## Table of mean nearest-neighbour distance and band gap for a set of crystals of space group Cm that contain nitrogen

Calculations with PBEsol in the unnamed code have now been completed for 8 crystals of space group Cm that contain nitrogen, and the table presents the resulting mean nearest-neighbour distance and band gap. The mean atomic mass is included for reference. It is obtained from the formula and does not depend on the calculations.

```
crystal	mean nearest-neighbour distance (Å)	mean atomic mass (u)	band gap (eV)
AlBN2	1.586	16.5	2.192
AlGa3Sb2N2	2.122	63.5	0.000
Zr2Nb3C2N3	2.199	52.7	0.000
ZrHfTa4Nb6N12	2.182	71.6	0.000
Cr2WMo5N8	2.076	55.0	0.000
CuAg2C3S3N3	1.513	37.8	2.012
Y7AlN8	2.152	47.6	1.105
ScAlN2	2.082	25.0	0.734
```

A larger band gap is, for the most part, accompanied by a lower mean atomic mass. One departure from the trend concerns CuAg2C3S3N3 and ScAlN2. With a band gap of 2.012 eV, CuAg2C3S3N3 lies above ScAlN2 at 0.734 eV, but its mean atomic mass, 37.8 u, is higher than that of ScAlN2, 25.0 u.